For 6 films that contain palladium, mean nearest-neighbour distance, band gap, electron affinity and ionisation energy were calculated with PBEsol using Quantum ESPRESSO 7.5. The results are listed below.

```
crystal         crystal structure                     film  mean nearest-neighbour distance (Å)  band gap (eV)  electron affinity (eV)  ionisation energy (eV)
PdSeS(100)                 Pca2_1                    5.8 Å                               2.2706          0.723                   4.656                     5.4
Rb2PdC2(11-20)              P-3m1                   10.7 Å                               2.0761          1.239                   1.210                     2.4
PdTeSe(11-20)                P3m1                    3.9 Å                               2.5327          0.000                   4.127                     4.3
TiPdSi2(010)               Pmc2_1                    4.8 Å                               2.4118          0.188                   4.570                     4.8
PdPtTe2(11-20)                R3m                    4.0 Å                               2.5483          0.312                   4.933                     5.2
SrCaPdO3(001)                   –  13 Å, Ca at the surface                               2.1416          0.459                   3.203                     3.7
```

The table shows a tendency for ionisation energy to be higher where electron affinity is larger. Compare PdPtTe2(11-20) and PdSeS(100): PdPtTe2(11-20) has the larger electron affinity (4.933 eV, 4.656 eV), yet its ionisation energy of 5.2 eV is lower than that of PdSeS(100), 5.4 eV. Electron affinity is largest for PdPtTe2(11-20) (4.933 eV) and smallest for Rb2PdC2(11-20) (1.210 eV).